### Lithium vacancies in crystals that contain oxygen compared by maximum shift of a host atom, defect formation energy and outward shift of the neighbours

For 12 lithium vacancies in crystals that contain oxygen, maximum shift of a host atom, defect formation energy and outward shift of the neighbours were computed using SevenNet-l3i5 in SevenNet 0.13.0, and the results are collected below.

```
crystal	crystal structure	defect	max. shift of a host atom (Å)	defect formation energy (eV)	mean outward shift of neighbours (Å)
Li4GeO4	Cmcm	Li vacancy (site 1 of 2), cell of 35 atoms	1.18	3.67	0.101
LiIO3	P6_3	Li vacancy, cell of 29 atoms	0.44	4.32	0.140
Li16Nb2N8O	R-3	Li vacancy (next to 6 Li and 4 N), cell of 26 atoms	0.23	1.94	-0.082
NaLiTaNbO6	R3	Li vacancy, cell of 39 atoms	0.19	4.57	0.098
NaLiNb2O6	R3	Li vacancy, cell of 39 atoms	0.17	4.51	0.126
LiNbO3	R3c	Li vacancy, cell of 39 atoms	0.14	4.72	0.112
Li2TaNbO6	R3	Li vacancy (site 2 of 2), cell of 39 atoms	0.14	4.65	0.109
Li6SbAsO8	P2	Li vacancy (site 4 of 6), cell of 31 atoms	0.13	3.97	0.075
LiTaO3	R3c	Li vacancy, cell of 39 atoms	0.13	4.60	0.104
Li3TaO4	I-43m	Li vacancy, cell of 31 atoms	0.12	4.22	0.078
LiAlO2	R-3m	Li vacancy, cell of 63 atoms	0.09	4.01	0.047
LiTi2O4	spinel	Li vacancy, cell of 27 atoms	0.06	2.31	0.055
```

Of all entries, the Li vacancy in LiIO3 has the largest outward shift of the neighbours (0.140 Å) and the Li vacancy in Li16Nb2N8O the smallest (-0.082 Å). The outward shift of the neighbours mostly follows the defect formation energy: the higher the one, the larger the other, with some exceptions. Not every pair fits. The Li vacancy in Li2TaNbO6 has 4.65 eV for the defect formation energy and the Li vacancy in LiIO3 has 4.32 eV, but the outward shift of the neighbours of the Li vacancy in Li2TaNbO6 (0.109 Å) is smaller than that of the Li vacancy in LiIO3 (0.140 Å). The Li vacancy in LiTaO3 is a further exception: its defect formation energy of 4.60 eV is higher than the 4.51 eV of the Li vacancy in NaLiNb2O6, yet its outward shift of the neighbours, 0.104 Å, is smaller than that of the Li vacancy in NaLiNb2O6 (0.126 Å). Neutral defects only. Atoms are exchanged with the pure elements in computing the energies.